This section collects outward shift of the neighbours, defect formation energy and gap between filled and empty levels for 9 point defects in crystals that contain tungsten. All values are my own PBE+D3(BJ) results from the unnamed code.

| crystal | crystal structure | defect | mean outward shift of neighbours (Å) | defect formation energy (eV) | gap between filled and empty levels (eV) |
|---|---|---|---|---|---|
| WMoSe2S2 | P-6m2 | S-on-W antisite, cell of 24 atoms | 0.03 | 4.691 | 0.0 |
| WSeS | C2/m | W vacancy (site 1 of 2), cell of 23 atoms | 0.00 | 5.185 | 0.1 |
| WMoS4 | P-3m1 | W vacancy, cell of 47 atoms | 0.00 | 6.428 | 0.0 |
| WMo3Se3S5 | Cm | Se vacancy (site 2 of 3), cell of 23 atoms | -0.04 | 2.864 | 0.2 |
| W3MoS8 | P-6m2 | S vacancy (site 1 of 4), cell of 47 atoms | -0.05 | 3.476 | 0.4 |
| WMo3Se4S4 | Cm | Se vacancy (site 2 of 4), cell of 23 atoms | -0.06 | 3.123 | 0.4 |
| WMoSeS3 | P3m1 | Se vacancy, cell of 23 atoms | -0.06 | 2.765 | 0.5 |
| WSe2 | P6_3/mmc | Se vacancy, cell of 23 atoms | -0.08 | 3.220 | 0.5 |
| WMo3Se8 | P-6m2 | Se vacancy (site 1 of 4), cell of 35 atoms | -0.08 | 3.164 | 0.7 |

Crystals with a larger gap between filled and empty levels mostly have a smaller outward shift of the neighbours. Each defect is neutral, and its energy assumes that atoms are exchanged with the pure elements.